A computational survey of density, lattice parameter a and effective electron mass in crystals of space group Pm-3m

Using GPAW at the LDA level, we have calculated the density, lattice parameter a and effective electron mass of 7 crystals of space group Pm-3m. The results are collected in the table below.

```
crystal   density (g/cm³)  a (Å)  electron mass (mₑ)
CsLi3Br4             3.31  6.190                 0.4
CaZn3O4              6.06  4.350                 0.2
Hg3PbF8              9.41  5.535                 6.7
Li4Cl3F              2.29  4.809                 0.5
Ca3PN                2.78  4.619                 0.3
Ca3ZnO4              4.23  4.609                 0.2
Ca3AsN               3.44  4.656                 0.2
```

In broad terms, the effective electron mass tends to be larger where the lattice parameter a is larger. One exception is CsLi3Br4 relative to Hg3PbF8. The lattice parameter a is 6.190 Å for CsLi3Br4 and 5.535 Å for Hg3PbF8, but the effective electron mass of CsLi3Br4, 0.4 mₑ, is smaller than the 6.7 mₑ of Hg3PbF8. A mean effective electron mass of 0.2 mₑ is obtained for the 4 crystals that contain calcium, as opposed to 2.5 mₑ for the rest of the set.

The densities reported here may be slightly high, since LDA usually gives volumes somewhat smaller than measured.